# Surface energy and mean nearest-neighbour distance computed for films with (001) faces that contain copper

For 13 films with (001) faces that contain copper, the table gives the surface energy and mean nearest-neighbour distance as calculated in LAMMPS at the MEAM level.

| crystal | crystal structure | film | surface energy (J/m²) | mean nearest-neighbour distance (Å) |
|---|---|---|---|---|
| Ni2Cu3(001) | C2/m | 8.0 Å | 1.827 | 2.45 |
| NiCu(001) | C2/m | 7.7 Å | 1.738 | 2.47 |
| Co2Cu(001) | C2/m | 11.3 Å | 1.647 | 2.47 |
| Co3Cu2(001) | Immm | 6.3 Å | 1.545 | 2.46 |
| CoCu3(001) | Cmcm | 3.5 Å | 1.459 | 2.43 |
| NiCu6(001) | C2/m | 22.5 Å | 1.438 | 2.52 |
| NiCu4(001) | C2/m | 10.9 Å | 1.413 | 2.50 |
| CoCu2(001) | I4/mmm | 5.5 Å | 1.405 | 2.49 |
| NiCu2(001) | I4/mmm | 15.8 Å | 1.394 | 2.51 |
| Cu(001) | fcc | 7.1 Å | 1.365 | 2.51 |
| CoCu5(001) | P2/m | 6.2 Å | 1.197 | 2.52 |
| Cu2Pt(001) | I4/mmm | 4.9 Å | 1.183 | 2.58 |
| Cu5Pt(001) | P2/m | 18.7 Å | 1.087 | 2.55 |

Cu2Pt(001) has the largest mean nearest-neighbour distance in the table, 2.58 Å, and CoCu3(001) has the smallest mean nearest-neighbour distance, 2.43 Å. The surface energy and the mean nearest-neighbour distance tend to move in opposite directions: a higher surface energy usually comes with a smaller mean nearest-neighbour distance.

NiCu(001) and CoCu3(001) go against this tendency. NiCu(001) has the higher surface energy (1.738 J/m² against 1.459 J/m²), yet its mean nearest-neighbour distance is larger: 2.47 Å against 2.43 Å. The same happens with NiCu6(001) and CoCu2(001): NiCu6(001) has the higher surface energy, 1.438 J/m² versus 1.405 J/m², while its mean nearest-neighbour distance, 2.52 Å, is larger than that of CoCu2(001), 2.49 Å.